## Formation energy and band gap on the k-point mesh for a set of crystals that contain fluorine

Using VASP with PBE+U, the formation energy and band gap on the k-point mesh were calculated for 16 crystals that contain fluorine, and the table below gives the values. Gaps under 0.1 eV are given as zero.

| crystal | structure | formation energy (eV/atom) | gap on the k-point mesh (eV) |
|---|---|---|---|
| ZnFeAgF6 | P321 | -2.288 | 1.6 |
| K2NiCuF6 | P4mm | -2.515 | 0.0 |
| Cs3MnCu2F9 | P4/mmm | -2.521 | 0.0 |
| LiV2Cu3F12 | Cmmm | -2.525 | 0.0 |
| NaZnCoF6 | P4_2nm | -2.536 | 1.9 |
| CrTlF5 | Pmn2_1 | -2.581 | 0.1 |
| CrFeF5 | P-1 | -2.832 | 2.7 |
| K4MgNi3F12 | Im-3m | -2.896 | 5.2 |
| NaMn2F6 | P321 | -2.896 | 0.3 |
| NaLiFeF5 | P-1 | -2.928 | 3.8 |
| LiMnCrF6 | P4_2nm | -3.082 | 3.0 |
| Cs2RbVF6 | P-1 | -3.177 | 2.6 |
| CsAlCoF6 | Imma | -3.260 | 3.3 |
| EuInF5 | P2_12_12_1 | -3.386 | 0.4 |
| Gd3B2O6F3 | C2/c | -3.732 | 5.4 |
| KHf2MnF11 | P-1 | -3.835 | 5.5 |

Among these crystals, the highest formation energy belongs to ZnFeAgF6 (-2.288 eV/atom) and the lowest formation energy to KHf2MnF11 (-3.835 eV/atom). In most cases, a crystal with a higher formation energy has a smaller band gap on the k-point mesh. Compared with EuInF5, K4MgNi3F12 has the higher formation energy (-2.896 eV/atom against -3.386 eV/atom). Even so, its band gap on the k-point mesh is larger: 5.2 eV against 0.4 eV. Close in formation energy (-2.896 eV/atom and -2.928 eV/atom), the crystals NaMn2F6 and NaLiFeF5 are far apart in band gap on the k-point mesh, at 0.3 eV and 3.8 eV. The 3 crystals that contain copper have a mean formation energy of -2.520 eV/atom, the others one of -3.033 eV/atom.